# Computed values of mean nearest-neighbour distance and minimum optical phonon frequency for crystals that contain phosphorus

For this report I calculated the mean nearest-neighbour distance and minimum optical phonon frequency of 16 crystals that contain phosphorus with PBE, using VASP, and the results are collected in the table. The mean atomic mass follows from the formula of each crystal and was not obtained from the calculations.

\begin{tabular}{lrrr}
\hline
crystal & mean atomic mass (u) & mean nearest-neighbour distance (Å) & min. optical phonon at Γ (cm⁻¹) \\
\hline
K2Na2PBr (P4mm) & 39.18 & 3.030 & 46 \\
SrHgPI (Pmm2) & 111.52 & 2.861 & 37 \\
SrHgPCl (Pmm2) & 88.66 & 2.755 & 34 \\
Mg2HgAsP (P3m1) & 71.02 & 2.701 & 85 \\
In5Sb2As2P (R3m) & 99.84 & 2.688 & 27 \\
Na2AuP (Cmcm) & 68.48 & 2.672 & 30 \\
YAu2P2 (I4/mmm) & 108.96 & 2.622 & -48 \\
Ga2In3As4P (Imm2) & 81.46 & 2.566 & 44 \\
Nb2AsP (Cm) & 72.93 & 2.561 & 138 \\
GaIn2As2P (I-4m2) & 80.03 & 2.551 & 57 \\
Ga2In3As4P (R3m) & 81.46 & 2.542 & 33 \\
Ga3In2P5 (Imm2) & 59.37 & 2.417 & 59 \\
GaRu2P (P2\_1) & 75.71 & 2.357 & 128 \\
Co2PBr (P-6m2) & 57.19 & 2.353 & 37 \\
Al3BP2N2 (Pm) & 22.71 & 1.873 & 148 \\
B4PN3 (P-43m) & 14.53 & 1.670 & 481 \\
\hline
\end{tabular}

In general I found that a higher mean atomic mass goes together with a lower minimum optical phonon frequency, but not in every case. An example that breaks the pattern is Ga2In3As4P (Imm2) compared with Na2AuP. Its mean atomic mass (81.46 u) is higher than that of Na2AuP (68.48 u), and still its minimum optical phonon frequency (44 cm⁻¹) is higher than the 30 cm⁻¹ of Na2AuP. Nb2AsP is another exception: its mean atomic mass is higher than that of K2Na2PBr (72.93 u against 39.18 u), but its minimum optical phonon frequency is higher (138 cm⁻¹ against 46 cm⁻¹). At the top of the range for minimum optical phonon frequency is B4PN3 with 481 cm⁻¹, and at the bottom is YAu2P2 with −48 cm⁻¹. A note on reading the table: I wrote imaginary frequencies with a minus sign, so any negative value means the structure is unstable in this form.